### Computed band gap, ionisation energy and mean nearest-neighbour distance of single layers

We calculate the band gap, ionisation energy and mean nearest-neighbour distance of 6 single layers with revPBE in VASP 6.6.1 and collect the values in the table below.

\begin{tabular}{lrrr}
\hline
crystal & band gap (eV) & ionisation energy (eV) & mean nearest-neighbour distance (Å) \\
\hline
NiAsS3 & 0.16 & 5.1 & 2.34 \\
NiSbS3 & 0.18 & 4.9 & 2.38 \\
WTe2 & 1.01 & 4.6 & 2.75 \\
WSe2 & 1.49 & 5.0 & 2.56 \\
WS2 & 1.77 & 5.6 & 2.42 \\
BiSbI6 & 2.31 & 6.4 & 3.09 \\
\hline
\end{tabular}

The band gap peaks at 2.31 eV for BiSbI6 and bottoms out at 0.16 eV for NiAsS3. A larger band gap tends to go with a larger mean nearest-neighbour distance. Compare WS2 with WTe2: WS2 has the larger band gap (1.77 eV versus 1.01 eV) but the smaller mean nearest-neighbour distance (2.42 Å versus 2.75 Å). Crystals that contain sulfur (3 of them) reach a mean band gap of 0.70 eV, against 1.60 eV for the rest.